Calculated values of the formation energy, band gap on the k-point mesh and maximum atomic spin moment are reported for 18 crystals that contain oxygen. VASP was used throughout, with PBE+U as the method. A gap below 0.1 eV counts as zero. The mean atomic mass in the table is not a result of the calculations but follows directly from the chemical formula.

| crystal | structure | formation energy (eV/atom) | gap on the k-point mesh (eV) | mean atomic mass (u) | max. spin moment of an atom (μB) |
|---|---|---|---|---|---|
| VPt3O4F3 | R3 | -1.27 | 1.10 | 68.8 | 0.00 |
| Ba3VCuO6 | C2/c | -2.57 | 0.69 | 56.6 | 1.00 |
| Ba2GaFeO5 | Ima2 | -2.51 | 2.24 | 53.4 | 4.22 |
| Rb2VI6O18 | P-1 | -1.22 | 1.77 | 47.1 | 1.01 |
| Cr2TlCoO6 | C2/m | -1.73 | 1.20 | 46.3 | 2.90 |
| CrFe3Ag3O8 | C2/m | -1.35 | 0.00 | 44.7 | 4.24 |
| Rb2CoSe2O6 | C2/m | -1.60 | 3.12 | 44.0 | 2.74 |
| KCrSnO4 | Cc | -1.91 | 1.39 | 39.1 | 2.86 |
| Cs2Mn6O13 | C2/m | -1.75 | 0.00 | 38.3 | 3.52 |
| Nb2Zn2Fe2O9 | Cc | -2.29 | 1.99 | 38.2 | 3.74 |
| Nb2Mn2Fe2O9 | P-3c1 | -2.27 | 0.12 | 36.8 | 4.60 |
| Mn6CoSbO12 | P1 | -1.83 | 0.00 | 35.1 | 4.01 |
| MnCrCuO4 | Imma | -1.78 | 0.14 | 33.5 | 4.41 |
| Li2Mn3RhO8 | R-3m | -1.93 | 0.00 | 29.3 | 3.57 |
| EuSi4O9 | P-6c2 | -3.26 | 2.63 | 29.2 | 6.74 |
| Ca3CoO4F | I4/mcm | -2.87 | 1.73 | 29.1 | 2.96 |
| MgCrCuO4 | Pnma | -1.90 | 0.00 | 29.1 | 1.89 |
| YCo3B4O12 | R32 | -2.37 | 1.98 | 25.0 | 0.00 |

The maximum atomic spin moment of Ba3VCuO6 and Rb2VI6O18 is almost the same (1.00 μB and 1.01 μB), but their formation energy differs clearly (-2.57 eV/atom and -1.22 eV/atom). Within this set, the maximum atomic spin moment and the formation energy appear to be unrelated. A mean maximum atomic spin moment of 0.67 μB is obtained for the 3 crystals that contain vanadium, and one of 3.49 μB for the remaining crystals. These calculations do not reveal whether each of the crystals can be produced. Several of them have so far been described only on paper.